**Potassium vacancies: maximum shift of a host atom and outward shift of the neighbours**

This screening covers 12 potassium vacancies. For each crystal, the maximum shift of a host atom and outward shift of the neighbours were computed at the PBEsol level using VASP.

```
crystal,crystal structure,defect,max. shift of a host atom (Å),mean outward shift of neighbours (Å)
K3Sb,Fm-3m,"K vacancy (next to 4 K and 4 Sb), cell of 31 atoms",1.117,-0.54
K4NiPtH4,P4/mmm,"K vacancy (5-fold site), cell of 29 atoms",0.910,0.14
KNaTiO3,C2/c,"K vacancy, cell of 35 atoms",0.194,0.14
RbKSn2O3,R-3m,"K vacancy, cell of 27 atoms",0.174,0.17
K3TaO8,I-42m,"K vacancy (4-fold site), cell of 23 atoms",0.122,0.03
K2TaNbO6,Fm-3m,"K vacancy, cell of 39 atoms",0.112,0.02
KHgAs,P6_3/mmc,"K vacancy, cell of 23 atoms",0.109,-0.01
KHgSb,P6_3/mmc,"K vacancy, cell of 23 atoms",0.088,-0.03
KCdSb,P4/nmm,"K vacancy, cell of 23 atoms",0.086,-0.03
KMgF3,cubic perovskite,"K vacancy, cell of 34 atoms",0.077,0.07
KNbO3,Amm2,"K vacancy, cell of 29 atoms",0.045,0.03
K3TaNb2O9,Amm2,"K vacancy (site 2 of 2), cell of 29 atoms",0.039,0.03
```

Of all crystals listed, the K vacancy in K3Sb has the largest maximum shift of a host atom (1.117 Å). The K vacancy in K3TaNb2O9 has the smallest maximum shift of a host atom (0.039 Å). No clear trend links the maximum shift of a host atom to the outward shift of the neighbours here.